Calculations with rev-vdW-DF2 in VASP 6.6.1 give the volume per atom and minimum direct gap of the 15 crystals of space group Imm2 shown in the table. The mean atomic mass column is derived from the formula of each crystal, not calculated.

```
crystal     volume per atom (Å³)  minimum direct gap (eV)  mean atomic mass (u)
WMoTe3S                     23.6                     0.41                 115.8
Ge3SnSe2S2                  22.8                     0.47                  69.8
Mo2Te3S                     23.7                     0.73                 101.1
Mo2Te3Se                    24.2                     0.90                 108.9
W2Te3Se                     24.4                     0.91                 138.2
Pb4SeS3                     26.7                     0.97                 125.5
Ga2SeS                      23.4                     1.06                  62.6
Mo2Se3S                     19.8                     1.07                  76.8
W2SeS3                      18.7                     1.30                  90.5
AgNO2                       13.4                     1.58                  38.5
AlB3SbN3                    12.8                     1.75                  27.9
GaB7N8                       9.8                     1.79                  16.1
GaB3N4                      10.5                     2.15                  19.8
Al3B5N8                     10.2                     2.36                  15.4
AlB7N8                       9.7                     2.67                  13.4
```

A larger minimum direct gap mostly goes with a smaller volume per atom in this table. Compare Pb4SeS3 and WMoTe3S: the minimum direct gap is 0.97 eV for Pb4SeS3 and 0.41 eV for WMoTe3S, so Pb4SeS3 has the larger minimum direct gap. Its volume per atom, however, is larger: 26.7 Å³ against 23.6 Å³. Reading down the minimum direct gap column, the largest value is that of AlB7N8, 2.67 eV, and the smallest value is that of WMoTe3S, 0.41 eV.